**Calculated density, mean nearest-neighbour distance, density of states near the Fermi level and Fermi velocity of crystals that contain molybdenum**

Below are 11 crystals that contain molybdenum with their density, mean nearest-neighbour distance, density of states near the Fermi level and Fermi velocity. All values were calculated with vdW-DF-cx using SIESTA.

| crystal | structure | density (g/cm³) | mean nearest-neighbour distance (Å) | DOS within 0.2 eV of the Fermi level (states/eV per atom) | mean Fermi velocity (×10⁵ m/s) |
|---|---|---|---|---|---|
| MoN | NiAs type | 9.185 | 2.17 | 0.470 | 6.9 |
| HfMoC2 | P-4m2 | 8.813 | 2.06 | 0.504 | 3.9 |
| NiPtMo2 | Pmmm | 13.224 | 2.57 | 0.843 | 3.5 |
| RuMo | R-3m | 11.263 | 2.74 | 1.032 | 5.6 |
| ZrMoCN | P3m1 | 7.730 | 2.22 | 0.700 | 3.2 |
| NbMo2 | Fmmm | 9.780 | 2.71 | 0.533 | 8.0 |
| RuMo2 | I4/mmm | 10.865 | 2.71 | 0.776 | 6.1 |
| TaMo | CsCl type | 13.975 | 2.78 | 0.577 | 8.2 |
| MoP | WC type | 7.316 | 2.45 | 0.388 | 6.2 |
| RuMo | P-3m1 | 11.225 | 2.67 | 0.914 | 4.4 |
| TaRhWMo | F-43m | 14.903 | 2.73 | 1.242 | 3.1 |

TaMo comes out on top for mean nearest-neighbour distance with 2.78 Å, while HfMoC2 sits at the bottom with 2.06 Å. In most cases, the crystals with a larger mean nearest-neighbour distance also show a higher density.

NbMo2 doesn't follow this tendency: its mean nearest-neighbour distance is larger than that of NiPtMo2 (2.71 Å against 2.57 Å), yet its density is lower (9.780 g/cm³ against 13.224 g/cm³). With a mean nearest-neighbour distance of 2.71 Å for NbMo2 and 2.73 Å for TaRhWMo, the two are almost level, yet their values of density differ clearly, at 9.780 g/cm³ and 14.903 g/cm³.